Point defects in crystals that contain aluminium: maximum atomic spin moment and maximum gap near the Fermi level

The following table holds 11 point defects in crystals that contain aluminium. For each of them the maximum atomic spin moment and maximum gap near the Fermi level were calculated with HSEsol, and the program used was VASP 6.6.1. Before these calculations, the structures were relaxed with a different method, PBE.

| crystal | crystal structure | defect | max. spin moment of an atom (μB) | max. gap near the Fermi level (eV) |
|---|---|---|---|---|
| GaAlN2 | P3m1 | Mn-doped, cell of 32 atoms | 3.722 | 1.6 |
| AlN | wurtzite | Sn-doped, cell of 36 atoms | 0.193 | 3.4 |
| AlGa2As3 | I-4m2 | Ga vacancy, cell of 53 atoms | 0.282 | 0.7 |
| Al3Ga2InTe6 | – | Ga vacancy, sheet, cell of 35 atoms | 0.220 | 2.1 |
| AlAs | wurtzite | Se-doped, cell of 36 atoms | 0.041 | 1.9 |
| ScAlInN3 | P3m1 | N vacancy (next to 3 In and 3 Sc), cell of 23 atoms | 0.118 | 1.7 |
| YAl2GaN4 | P3m1 | N vacancy (next to 3 Al and 1 Ga), cell of 31 atoms | 0.056 | 2.3 |
| Al2TeSe | – | Pb-doped, sheet, cell of 36 atoms | 0.118 | 1.2 |
| AlCo2O4 | Imma | Zn-doped, cell of 28 atoms | 2.668 | 3.0 |
| AlGaAg2O4 | P-3m1 | Zn-doped, cell of 32 atoms | 0.094 | 1.8 |
| AlSb | wurtzite | 5.56% Ge | 0.115 | 0.3 |

In this table, the maximum atomic spin moment and the maximum gap near the Fermi level show no clear relation to each other. The maximum gap near the Fermi level ranges from 0.3 eV for AlSb with 5.56% Ge up to 3.4 eV for Sn-doped AlN.